Antimony-doped crystals compared by change in volume per atom and distance to the site's neighbours

We calculate the change in volume per atom and distance to the site's neighbours of 15 antimony-doped crystals. We use GFN1-xTB and run the calculations in tblite 0.8.0. The table below shows the results.

| crystal | crystal structure | defect | change in volume (%) | mean distance to neighbours (Å) |
|---|---|---|---|---|
| Si3Ge3C2 | R3m | Sb-doped, cell of 32 atoms | 1.4 | 2.4962 |
| WS2 | P6_3/mmc | Sb-doped, cell of 24 atoms | 2.5 | 2.5529 |
| AlAs | wurtzite | Sb-doped, cell of 48 atoms | 0.6 | 2.5719 |
| Si5Ge3 | P3m1 | Sb-doped, −3% biaxial strain in the (0001) plane, cell of 32 atoms | 0.9 | 2.6078 |
| Si | P6_3/mmc | Sb-doped, −1.5% biaxial strain in the (0001) plane, cell of 36 atoms | 0.6 | 2.6138 |
| Si2GeSn | P3m1 | Sb-doped, cell of 36 atoms | -0.3 | 2.6146 |
| Si3Sn | P3m1 | Sb-doped, cell of 36 atoms | -0.2 | 2.6163 |
| GaAlAs2 | R3m | Sb-doped, cell of 28 atoms | 1.2 | 2.6248 |
| Ge2Sn | P3m1 | Sb-doped, cell of 24 atoms | 0.3 | 2.6416 |
| SiGe6Sn | P3m1 | Sb-doped, cell of 32 atoms | 0.0 | 2.6441 |
| Si5Ge2Sn | P3m1 | Sb-doped, cell of 32 atoms | 0.4 | 2.6467 |
| SiGe2 | C2/m | Sb-doped, cell of 24 atoms | 0.7 | 2.6614 |
| Si3Ge4Sn | Amm2 | Sb-doped, cell of 32 atoms | 0.7 | 2.6634 |
| Si7Ge9 | P3m1 | Sb-doped, cell of 48 atoms | 0.7 | 2.6672 |
| SiGe2Sn | I-42d | Sb-doped, cell of 32 atoms | 0.9 | 2.7165 |

The change in volume per atom neither rises nor falls in any clear way with the distance to the site's neighbours here. At the top of the distance to the site's neighbours scale stands Sb-doped SiGe2Sn, with 2.7165 Å. At the bottom stands Sb-doped Si3Ge3C2, with 2.4962 Å.